For 11 crystals of 5 elements I calculated the Poisson's ratio, shear modulus and formation energy with PBEsol, using the unnamed plane-wave code. The results are in the table.

\begin{tabular}{lrrrr}
\hline
crystal & structure & Poisson's ratio & shear modulus (GPa) & formation energy (eV/atom) \\
\hline
Cd2SiGeAs2P2 & C2 & 0.2908 & 34 & -0.1111 \\
Ag2HgSnTe3S & Cc & 0.3681 & 14 & -0.1231 \\
AlGaIn2Sb3As & Cm & 0.2787 & 26 & -0.1277 \\
Al4Ga2Sb3AsP2 & Pm & 0.2646 & 36 & -0.2288 \\
AlGa2In3As2P4 & Cm & 0.2762 & 37 & -0.2883 \\
MgZnAlCuTe4 & I-4 & 0.3224 & 20 & -0.4372 \\
GaCd2AgSe3S & Cm & 0.3626 & 17 & -0.5100 \\
BeCu2SiSeS3 & Cm & 0.3060 & 41 & -0.5703 \\
LiCdAgSiS4 & I-4 & 0.3437 & 19 & -0.7361 \\
Ti2Al2RhIrRu2 & I4mm & 0.2893 & 113 & -0.9028 \\
Zn2AlAgS3O & Cm & 0.3509 & 27 & -0.9650 \\
\hline
\end{tabular}

Of all entries, Cd2SiGeAs2P2 comes out with the highest formation energy (-0.1111 eV/atom). The lowest formation energy is that of Zn2AlAgS3O, at -0.9650 eV/atom. I see no clear relation between shear modulus and formation energy in this table.